Lithium vacancies, calculated maximum atomic spin moment and defect formation energy

The maximum atomic spin moment and defect formation energy given here for 12 lithium vacancies come from PBEsol calculations in the unnamed code.

<table>
<tr><th>crystal</th><th>crystal structure</th><th>defect</th><th>max. spin moment of an atom (μB)</th><th>defect formation energy (eV)</th></tr>
<tr><td>NaLiTaNbO6</td><td>R3</td><td>Li vacancy, cell of 39 atoms</td><td>0.076</td><td>5.47</td></tr>
<tr><td>Li4Cd2SiGeO8</td><td>Pm</td><td>Li vacancy (site 1 of 2), cell of 31 atoms</td><td>0.153</td><td>5.38</td></tr>
<tr><td>NaLiNb2O6</td><td>R3</td><td>Li vacancy, cell of 39 atoms</td><td>0.071</td><td>4.98</td></tr>
<tr><td>Li3BiO4</td><td>P2/c</td><td>Li vacancy (site 2 of 3), cell of 31 atoms</td><td>0.154</td><td>4.91</td></tr>
<tr><td>Li5TaO5</td><td>C2/m</td><td>Li vacancy (site 1 of 3), cell of 32 atoms</td><td>0.114</td><td>4.71</td></tr>
<tr><td>LiHS</td><td>Ama2</td><td>Li vacancy, cell of 47 atoms</td><td>0.075</td><td>3.68</td></tr>
<tr><td>Li3PSe2S2</td><td>C2</td><td>Li vacancy (site 1 of 2), cell of 31 atoms</td><td>0.171</td><td>2.99</td></tr>
<tr><td>LiGdSe2</td><td>R-3m</td><td>Li vacancy, cell of 27 atoms</td><td>6.894</td><td>2.99</td></tr>
<tr><td>Li2FeCl4</td><td>Cmmm</td><td>Li vacancy, cell of 27 atoms</td><td>3.529</td><td>2.23</td></tr>
<tr><td>LiMnPd2</td><td>Heusler</td><td>Li vacancy, cell of 31 atoms</td><td>3.777</td><td>1.78</td></tr>
<tr><td>Li2VAlO4</td><td>Pmmn</td><td>Li vacancy, cell of 31 atoms</td><td>1.242</td><td>1.34</td></tr>
<tr><td>LiMnAs</td><td>P4/nmm</td><td>Li vacancy, cell of 23 atoms</td><td>3.282</td><td>1.34</td></tr>
</table>

For the Li vacancy in NaLiTaNbO6 the maximum atomic spin moment is 0.076 μB and the defect formation energy is 5.47 eV. For the Li vacancy in LiHS they are 0.075 μB and 3.68 eV, so only the defect formation energy differs clearly. Crystals with a larger maximum atomic spin moment mostly have a lower defect formation energy. Against this, the Li vacancy in LiGdSe2 has a larger maximum atomic spin moment than the Li vacancy in Li2VAlO4 (6.894 μB against 1.242 μB) but a higher defect formation energy (2.99 eV against 1.34 eV). The same reversal holds for the Li vacancy in Li4Cd2SiGeO8 relative to the Li vacancy in LiHS: a larger maximum atomic spin moment (0.153 μB against 0.075 μB) together with a higher defect formation energy (5.38 eV against 3.68 eV).

Each defect is neutral, and its energy is for exchange of atoms with the pure elements.